Using PBEsol in ABINIT 10.8.3, the density of states near the Fermi level, density and lattice parameter a were calculated for 16 crystals with the Heusler structure, and the results are tabulated below. Mean atomic masses are taken from the formulae, not from the calculations.

```
crystal  DOS within 0.2 eV of the Fermi level (states/eV per atom)  density (g/cm³)  mean atomic mass (u)   a (Å)
TaNbW2                                                       0.683            16.15                160.38  6.4137
LuPd2Pb                                                      0.452            13.06                148.75  6.7142
TaNb2W                                                       1.019            13.47                137.65  6.4757
TaInRu2                                                      0.159            13.21                124.48  6.3019
RuWMo2                                                       1.249            13.16                119.20  6.2203
TaCuRu2                                                      1.252            13.26                111.66  6.0704
TaAlRu2                                                      0.037            11.83                102.52  6.1283
HfVFe2                                                       0.946            10.76                 85.28  5.9486
YInCu2                                                       0.346             7.86                 82.70  6.5398
Ti2RuMo                                                      0.945             8.29                 73.19  6.1671
Al2RhRu                                                      0.302             8.17                 64.49  5.9412
MgInNi2                                                      0.584             7.50                 64.13  6.1030
Al2CuAg                                                      0.384             6.42                 56.34  6.1558
Al2CuRh                                                      0.351             6.99                 55.10  5.9380
MnCo2Si                                                      0.304             7.73                 50.22  5.5672
TiAlNi2                                                      0.853             6.45                 48.06  5.8280
```

- The lattice parameter a of LuPd2Pb is the largest in the table, at 6.7142 Å, and that of MnCo2Si the smallest, at 5.5672 Å.
- As a tendency, a larger lattice parameter a goes with a higher mean atomic mass.
- Compare YInCu2 with RuWMo2: the lattice parameter a is 6.5398 Å against 6.2203 Å, so larger for YInCu2, while the mean atomic mass of YInCu2 is lower, 82.70 u against 119.20 u.
- Another exception is Ti2RuMo. Although it has a larger lattice parameter a than TaCuRu2 (6.1671 Å compared with 6.0704 Å), its mean atomic mass of 73.19 u is lower than the 111.66 u found for TaCuRu2.